The ionisation energy and band gap of 11 films that contain carbon were calculated with PBE, using GPAW 26.7.0, and are collected in the table.

| crystal | crystal structure | film | ionisation energy (eV) | band gap (eV) |
|---|---|---|---|---|
| Rb2PtC2(11-20) | P-3m1 | 11.0 Å | 2.03 | 0.69 |
| TiC(110) | zinc blende | 11.7 Å | 3.50 | 0.15 |
| TiSiC2(11-20) | P3m1 | 8.1 Å | 4.32 | 1.00 |
| Ge3C(11-20) | – | 7 Å, Ge at the surface | 4.48 | 0.20 |
| HfSiC2(10-10) | P6_3mc | 5.8 Å | 4.72 | 0.93 |
| Si3GeC2(110) | C222_1 | 13.7 Å | 4.72 | 0.63 |
| Si4GeC3(010) | Cm | 8.1 Å | 4.77 | 0.54 |
| SiC(10-10) | P6_3mc | 8.1 Å, H-capped | 5.02 | 2.75 |
| Cs2TeC2SN2(100) | – | 8 Å, Te at the surface | 5.15 | 3.54 |
| AlAuC2N4(010) | C2/m | 7.9 Å | 5.65 | 2.31 |
| SiCO4(110) | C222_1 | 13.5 Å | 8.63 | 3.16 |

The band gap ranges from 0.15 eV for TiC(110) to 3.54 eV for Cs2TeC2SN2(100). Crystals with a higher ionisation energy mostly have a larger band gap as well. The tendency does not hold for Si4GeC3(010) and TiSiC2(11-20). Although Si4GeC3(010) has the higher ionisation energy of the two (4.77 eV, 4.32 eV), its band gap of 0.54 eV is smaller than the 1.00 eV of TiSiC2(11-20).